# Mean nearest-neighbour distance and minimum direct gap in a set of crystals of two elements

Below you'll find mean nearest-neighbour distance and minimum direct gap of 17 crystals of two elements, as calculated with WC in SIESTA 5.4.2.

```
crystal    structure  mean nearest-neighbour distance (Å)  minimum direct gap (eV)
BaC2          I4/mmm                                1.846                      2.2
SiO2          rutile                                1.769                      5.2
GaN             R-3m                                1.759                      1.2
SrS2          I4/mcm                                2.450                      1.9
GeSe2         P3_121                                2.428                      0.9
AlN      zinc blende                                1.900                      4.2
GaP      zinc blende                                2.371                      1.8
LiO             Pnma                                1.775                      2.8
Ta3N5           Cmcm                                1.995                      1.4
MgTe        wurtzite                                2.794                      2.5
ZrO2        fluorite                                2.200                      3.7
GeO2          rutile                                1.904                      0.9
MgS         wurtzite                                2.464                      3.3
SrO        rock salt                                2.566                      3.3
MgH2            Pa-3                                1.961                      3.5
HfO2          rutile                                2.079                      3.8
SiO2          P3_121                                1.628                      6.1
```

The largest mean nearest-neighbour distance in the table belongs to MgTe at 2.794 Å, and the smallest to SiO2 (P3_121) at 1.628 Å. There's no obvious connection between mean nearest-neighbour distance and minimum direct gap in these numbers.